Band gap and effective electron mass across crystals of three elements

What follows is a table of 10 crystals of three elements. The band gap and effective electron mass in it were calculated at the PBEsol level with GPAW 26.7.0. Before these calculations, the structures had been relaxed with a different method, PBE.

| crystal | band gap (eV) | electron mass (mₑ) |
|---|---|---|
| CsAu3O2 (P-3m1) | 1.894 | 1.4 |
| SnPbCl4 (Pmn2_1) | 3.075 | 0.8 |
| ScInN2 (R-3m) | 1.813 | 0.7 |
| Si2GeO6 (C2) | 4.513 | 0.5 |
| Li5HfP3 (C2/c) | 0.965 | 0.4 |
| CsInI2 (P-3m1) | 2.241 | 0.4 |
| CrInO3 (R3c) | 0.709 | 0.4 |
| ZnAl2O4 (spinel) | 3.738 | 0.3 |
| LiAlS2 (P3m1) | 1.400 | 0.3 |
| AlInO3 (R3m) | 1.948 | 0.2 |

Of all the entries, AlInO3 has the smallest effective electron mass (0.2 mₑ), while CsAu3O2 has the largest (1.4 mₑ). Band gap and effective electron mass don't seem to be connected in any obvious way here.